### Density, volume per atom and formation energy of crystals of space group P6_3/mmc that contain tin

Below are density, volume per atom and formation energy of 10 crystals of space group P6_3/mmc that contain tin, calculated with SevenNet-l3i5 using SevenNet. The column of mean atomic mass is taken from the formulas alone.

| crystal | density (g/cm³) | volume per atom (Å³) | mean atomic mass (u) | formation energy (eV/atom) |
|---|---|---|---|---|
| Mn2Sn | 7.9 | 16.1 | 76 | 0.1244 |
| Ti2Sn | 6.5 | 18.4 | 71 | -0.3638 |
| SnO2 | 2.8 | 29.8 | 50 | -1.2090 |
| Ni3Sn | 9.5 | 12.9 | 74 | -0.2058 |
| SrLiSn | 4.1 | 28.8 | 71 | -0.5461 |
| Ti3Sn | 6.1 | 18.0 | 66 | -0.3476 |
| Mn3Sn | 8.3 | 14.3 | 71 | 0.1137 |
| ZnSn3 | 6.9 | 25.5 | 105 | 0.1145 |
| V2SnC | 7.0 | 13.7 | 58 | -0.3769 |
| Mg2Sn | 4.0 | 23.2 | 56 | -0.1300 |

Crystals with a higher density mostly have a smaller volume per atom. The trend does not hold for ZnSn3 and Ti3Sn. Although the density of ZnSn3 is higher (6.9 g/cm³ versus 6.1 g/cm³), its volume per atom is larger (25.5 Å³ versus 18.0 Å³). ZnSn3 is the denser of the two even with more volume per atom. The reason is the mass of its atoms, 105 u on average compared with 66 u for Ti3Sn, because density is mass per atom over volume per atom. Of all entries, SnO2 has the largest volume per atom (29.8 Å³) and Ni3Sn the smallest (12.9 Å³).